Minimum optical phonon frequency and lattice parameter a across crystals of space group P4_2/mmc

Here are 9 crystals of space group P4_2/mmc, each with its minimum optical phonon frequency and lattice parameter a. The numbers come from calculations with PBEsol, run in SIESTA 5.4.2.

```
crystal,min. optical phonon at Γ (cm⁻¹),a (Å)
CoO,197.10,2.682
NiO,200.00,2.779
MnO,192.23,2.960
PdO,153.40,3.033
PtO,131.91,3.089
AgO,112.89,3.240
CuS,120.89,3.435
PtS,103.54,3.462
NaO,-780.14,4.064
```

The minimum optical phonon frequency is highest for NiO (200.00 cm⁻¹) and lowest for NaO (-780.14 cm⁻¹). As a rule, the minimum optical phonon frequency is lower where the lattice parameter a is larger.

NiO and CoO go against this tendency. NiO has the larger lattice parameter a, 2.779 Å against 2.682 Å. Yet its minimum optical phonon frequency is higher, 200.00 cm⁻¹ against 197.10 cm⁻¹. Moving one element down its group yields the series NiO 200.00 cm⁻¹, PdO 153.40 cm⁻¹, PtO 131.91 cm⁻¹. The minimum optical phonon frequency goes down every time. The phonon frequencies are listed below. Where a value is negative, the frequency is in fact imaginary. That is a sign that this arrangement of atoms is not stable.